Crystals that contain arsenic: volume per atom, density and bulk modulus

PBE calculations in CP2K gave the volume per atom, density and bulk modulus listed here for 12 crystals that contain arsenic. The column of mean atomic mass is taken from the formula alone. Densities from PBE are usually slightly too low, since its volumes are slightly larger than measured.

```
crystal          structure  volume per atom (Å³)  mean atomic mass (u)  density (g/cm³)  bulk modulus (GPa)
Al4SbAs3              Pmm2                 25.19                  56.8              3.7               61.13
AlGa2AsP2            I-4m2                 21.90                  50.5              3.8               72.28
In4Sb2AsP             P3m1                 32.45                 101.1              5.2               42.96
In2AsP                 R3m                 28.24                  83.9              4.9               53.50
GaAl3As4             Pm-3m                 19.01                  56.3              4.9               79.20
In4SbAs3             P-43m                 31.62                 100.7              5.3               44.93
AlAs           zinc blende                 23.59                  51.0              3.6               66.70
GaInAs2              P-4m2                 26.84                  83.6              5.2               53.70
Al4Sb3As               R3m                 28.62                  68.5              4.0               52.39
AlGa2InSb2As2           Cm                 28.55                  84.3              4.9               49.49
AlInSbAs              Pmm2                 29.86                  84.6              4.7               48.58
AlB2As3              I-4m2                 16.97                  45.6              4.5               98.76
```

At the extremes of density stand In4SbAs3 with 5.3 g/cm³ and AlAs with 3.6 g/cm³. Broadly, density and mean atomic mass rise together, so a higher density usually means a higher mean atomic mass. GaInAs2 goes against this: its density is higher than that of AlInSbAs (5.2 g/cm³ against 4.7 g/cm³), yet its mean atomic mass is lower (83.6 u against 84.6 u). Volume per atom is 29.86 Å³ for AlInSbAs and 26.84 Å³ for GaInAs2. This difference is why AlInSbAs is less dense despite its heavier atoms.